Below are 9 crystals that contain tin, each with its density of states near the Fermi level and degree of spin polarisation near the Fermi level as calculated with LDA in SIESTA. Before these calculations, we relax all crystal structures with rev-vdW-DF2.

| crystal | structure | DOS within 0.2 eV of the Fermi level (states/eV per atom) | degree of spin polarisation (%) |
|---|---|---|---|
| Ti2Si3Sn2C3 | R3m | 0.66 | 6 |
| ZnCu2SnO5 | P3m1 | 0.66 | 7 |
| TiSi2SnC2 | P3m1 | 0.47 | 16 |
| ReSnSe4 | P3m1 | 0.58 | 33 |
| ReSnS4 | P3m1 | 0.52 | 45 |
| VSnSe2S2 | P-3m1 | 0.31 | 71 |
| VSnSe3S | P3m1 | 0.57 | 72 |
| VSn2SeS5 | P3m1 | 0.26 | 89 |
| Cr2SnPbO6 | P4mm | 0.39 | 100 |

Crystals with a higher density of states near the Fermi level mostly have a lower degree of spin polarisation near the Fermi level. VSnSe3S departs from this tendency: its density of states near the Fermi level is higher than that of TiSi2SnC2 (0.57 states/eV per atom against 0.47 states/eV per atom), yet its degree of spin polarisation near the Fermi level is higher (72 % against 16 %). The 3 crystals that contain vanadium have a mean density of states near the Fermi level of 0.38 states/eV per atom, the others a mean of 0.55 states/eV per atom. Whether each of these crystals can actually be made lies outside what such calculations show, and some exist only on paper.